## Table of volume per atom, formation energy and density for crystals of space group P3m1

The table lists the volume per atom, formation energy and density of 7 crystals of space group P3m1, calculated with PBEsol in VASP 6.6.1.

```
crystal,volume per atom (Å³),formation energy (eV/atom),density (g/cm³)
Mg5CoO6,11.728,-2.35,3.3
Cd2AsCl,28.748,-0.32,4.8
Ti3Nb3Si2C4,12.247,-0.79,5.9
PdPtTe2Se2,21.643,-0.38,9.1
CoNiGe,11.238,-0.26,9.4
Zr3Ta2,20.304,0.21,10.4
InAg3Au3Sn,18.065,-0.09,13.2
```

For the formation energy, the extremes are Zr3Ta2 at 0.21 eV/atom and Mg5CoO6 at −2.35 eV/atom. On the whole, the formation energy is higher where the density is higher. Against this tendency, Ti3Nb3Si2C4 has a higher density than Cd2AsCl (5.9 g/cm³ against 4.8 g/cm³) and still a lower formation energy (−0.79 eV/atom against −0.32 eV/atom).